This table holds calculated mean nearest-neighbour distance and density for 10 crystals that contain arsenic. The method is PBE, and the program is the unnamed code. The column with the mean atomic mass needs no calculation. The formula fixes it.

<table>
<tr><th>crystal</th><th>mean nearest-neighbour distance (Å)</th><th>mean atomic mass (u)</th><th>density (g/cm³)</th></tr>
<tr><td>Mg4As2O9 (P-3c1)</td><td>1.90</td><td>26</td><td>4.3</td></tr>
<tr><td>AlBAs2 (Pmn2_1)</td><td>2.18</td><td>47</td><td>4.3</td></tr>
<tr><td>GaInAsN (Cm)</td><td>2.19</td><td>68</td><td>5.8</td></tr>
<tr><td>Ga2In3As3N2 (Cm)</td><td>2.24</td><td>74</td><td>5.8</td></tr>
<tr><td>GeAs2Te2S2 (Imm2)</td><td>2.48</td><td>77</td><td>4.7</td></tr>
<tr><td>Ga2In3As2P3 (Cm)</td><td>2.48</td><td>73</td><td>4.8</td></tr>
<tr><td>Al3SbAs2 (I-4m2)</td><td>2.53</td><td>59</td><td>3.8</td></tr>
<tr><td>Ga2SbAs (P3m1)</td><td>2.55</td><td>84</td><td>5.2</td></tr>
<tr><td>AlGa6InSb6As2 (Imm2)</td><td>2.63</td><td>90</td><td>5.1</td></tr>
<tr><td>In3Sb2As (C222)</td><td>2.76</td><td>110</td><td>5.4</td></tr>
</table>

The mean nearest-neighbour distance ranges from 1.90 Å for Mg4As2O9 up to 2.76 Å for In3Sb2As. Crystals with a higher mean atomic mass mostly have a larger mean nearest-neighbour distance too. Al3SbAs2 and Ga2In3As3N2 are one counterexample. The mean atomic mass of Ga2In3As3N2 (74 u) is higher than that of Al3SbAs2 (59 u), but the mean nearest-neighbour distance of Ga2In3As3N2 (2.24 Å) is smaller than that of Al3SbAs2 (2.53 Å).

Some of these crystals exist only on paper, and calculations like these do not tell whether all of them can be made.